**Computed band gaps for crystals of three elements**

This table gives calculated values, not measured ones: the band gaps of 15 crystals of three elements, obtained with PBE in ABINIT 10.8.3. All calculations use structures relaxed beforehand with PBEsol. The calculations do not produce the mean atomic mass. It comes directly from the chemical formula. PBE tends to underestimate band gaps relative to measurement.

```
crystal	structure	mean atomic mass (u)	band gap (eV)
Hg2SeS	P4/mmm	128	0.00
Sr3Ca3Hg4	Amm2	119	0.00
Ga2FePt	P4/mmm	98	0.00
TaWC2	Imm2	97	0.00
HfCoB	P-62m	83	0.00
ZrHf2O6	P-3m1	60	3.60
RbNbO3	Amm2	45	2.21
HfSiO4	I4_1md	45	3.46
Ti3NbSi4	Pmmm	44	0.00
TiMoN2	Pmm2	43	0.00
InBO3	R-3c	35	2.96
ZrSi3O8	Cmmm	25	3.01
MgAl2O4	spinel	20	5.37
LiClO3	Pnma	18	4.86
SiCO4	C222_1	17	6.62
```

In general, the mean atomic mass falls as the band gap rises, although not in every case. Counter to this tendency, the mean atomic mass of ZrHf2O6 (60 u) is higher than that of TiMoN2 (43 u), even though the band gap of ZrHf2O6 is larger (3.60 eV vs 0.00 eV). For the 8 crystals that contain oxygen, the mean band gap comes to 4.01 eV. The remaining crystals average 0.00 eV.